Density of states near the Fermi level and mean nearest-neighbour distance computed for crystals of space group Cmme

Here are 11 crystals of space group Cmme. For each I give the density of states near the Fermi level and mean nearest-neighbour distance as I calculated them at the r2SCAN level with VASP 6.6.1.

```
crystal    DOS within 0.2 eV of the Fermi level (states/eV per atom)  mean nearest-neighbour distance (Å)
Cd3AsP                                                         0.120                               2.6966
Zn3AsP                                                         0.123                               2.4642
Al2CuRu                                                        0.458                               2.5381
W2Mo                                                           0.464                               2.7343
WMo                                                            0.488                               2.7356
HfCoNiSi2                                                      0.525                               2.3501
HfCoPdSi2                                                      0.533                               2.3910
AgMo                                                           0.549                               2.6879
AlMo                                                           0.611                               2.6653
Fe2Ni                                                          0.797                               2.4229
TiMo                                                           1.303                               2.6714
```

The spread in density of states near the Fermi level is set by TiMo, at 1.303 states/eV per atom, and Cd3AsP, at 0.120 states/eV per atom. As far as I can tell, knowing the density of states near the Fermi level of a crystal in this set tells you little about its mean nearest-neighbour distance.